### Calculated values of band gaps for crystals that contain carbon

Using the unnamed code with HSE06, the band gaps were calculated for 10 crystals that contain carbon, and the table below presents them side by side. Before these calculations, the crystal structures had been relaxed with a different method, namely PBEsol. The mean atomic mass given in the table is not a result of the calculations but follows directly from the chemical formula.

```
crystal,band gap (eV),mean atomic mass (u)
SiC (zinc blende),2.237,20.0
Si14SnC (P-42m),0.667,32.7
CrMoCN (P3m1),0.000,43.5
TiSi3C4 (P3m1),1.811,22.5
ZrSn3C4 (P-43m),2.693,61.9
VTl2CS (P-6m2),0.000,100.8
Nb2SeC (Imm2),0.000,69.2
TiW2CN2 (P-6m2),0.000,75.9
Ga2CO (R3m),0.000,41.9
Li2SeC2SN2 (Pm),5.211,22.1
```

A close similarity in mean atomic mass does not guarantee one in band gap. TiSi3C4 (22.5 u) and Li2SeC2SN2 (22.1 u) are a case in point, with a band gap of 1.811 eV and 5.211 eV. If we order the crystals by mean atomic mass, we see that those with a higher mean atomic mass mostly have a smaller band gap, though not in every case. ZrSn3C4 and Si14SnC run against this tendency. ZrSn3C4 has the higher mean atomic mass (61.9 u against 32.7 u), while its band gap of 2.693 eV is larger than the 0.667 eV of Si14SnC.